Table of distance to the site's neighbours, density of states near the Fermi level and change in volume per atom for indium-doped crystals

We calculated the distance to the site's neighbours, density of states near the Fermi level and change in volume per atom of 13 indium-doped crystals with rVV10. The calculations were run in the unnamed code. The results are in the table.

| crystal | crystal structure | defect | mean distance to neighbours (Å) | DOS within 0.4 eV of the Fermi level (states/eV per atom) | change in volume (%) |
|---|---|---|---|---|---|
| NbS2 | P6_3/mmc | In-doped, cell of 24 atoms | 2.64 | 0.64 | 2.433 |
| ZrMo3Te8 | Pm | In-doped, cell of 24 atoms | 3.10 | 0.62 | 4.077 |
| TiTe2 | CdI2 type | In-doped, cell of 27 atoms | 2.98 | 0.58 | 2.844 |
| ZrSnTe4 | P-3m1 | In-doped, cell of 24 atoms | 2.99 | 0.46 | −0.423 |
| TaS2 | R-3m | In-doped, cell of 24 atoms | 2.60 | 0.44 | 3.039 |
| GaGe2SbTe5 | P3m1 | In-doped, cell of 36 atoms | 3.10 | 0.40 | −0.318 |
| HgSnTeSe | Pm | In-doped, −1.6% biaxial strain in the (100) plane, cell of 32 atoms | 3.06 | 0.35 | −0.016 |
| Ta2Sn3Se10 | C2/m | In-doped, cell of 30 atoms | 2.81 | 0.34 | 0.287 |
| TiSe2 | R-3m | In-doped, cell of 36 atoms | 2.78 | 0.29 | 1.613 |
| CuSnO2 | P4mm | In-doped, cell of 32 atoms | 2.23 | 0.27 | 1.259 |
| CdSnTeSe | R3m | In-doped, cell of 28 atoms | 3.14 | 0.22 | −0.332 |
| Ge3Bi2Te6 | Cm | In-doped, cell of 33 atoms | 3.02 | 0.22 | 0.828 |
| CuSn3O4 | P4mm | In-doped, cell of 32 atoms | 2.27 | 0.19 | 4.321 |

In-doped NbS2 has the highest density of states near the Fermi level in the table, at 0.64 states/eV per atom. In-doped CuSn3O4 has the lowest density of states near the Fermi level, at 0.19 states/eV per atom. Looking at the change in volume per atom and the density of states near the Fermi level together, we find no clear relation between them. Taking only the 6 crystals that contain tin, the mean density of states near the Fermi level is 0.30 states/eV per atom. Taking all the others, it is 0.46 states/eV per atom.